# Crystals of space group C2/m with their calculated shear modulus, bulk modulus, mean nearest-neighbour distance and band gap

Below are 10 crystals of space group C2/m with their shear modulus, bulk modulus, mean nearest-neighbour distance and band gap. The values come from PBEsol calculations run in the unnamed code.

| crystal | shear modulus (GPa) | bulk modulus (GPa) | mean nearest-neighbour distance (Å) | band gap (eV) |
|---|---|---|---|---|
| TaIr5 | 208.7 | 358.02 | 2.718 | 0.0 |
| Co2Ni4Pt3 | 108.5 | 246.61 | 2.512 | 0.0 |
| Y6AlInN8 | 101.2 | 175.57 | 2.325 | 0.6 |
| Al2Ga2SiO8 | 90.7 | 183.69 | 1.778 | 3.5 |
| TiAl4Mo | 83.8 | 132.80 | 2.633 | 0.0 |
| Ta4NbMo | 63.5 | 212.50 | 2.769 | 0.0 |
| Ca2Ti2MnO8 | 57.0 | 137.32 | 1.954 | 1.8 |
| Sn5PbTe6 | 29.9 | 46.59 | 3.136 | 0.0 |
| SnPb3Te4 | 28.2 | 45.23 | 3.178 | 0.4 |
| MnH4Cl2O2 | 6.4 | 20.22 | 1.367 | 1.5 |

As a rule here, the band gap is smaller in crystals whose mean nearest-neighbour distance is larger. Not every crystal fits. SnPb3Te4 has the larger mean nearest-neighbour distance (3.178 Å, against 2.718 Å for TaIr5) but the larger band gap (0.4 eV, against 0.0 eV). Of the crystals listed, 3 contain oxygen. Their mean band gap is 2.3 eV, while the remaining crystals average 0.1 eV.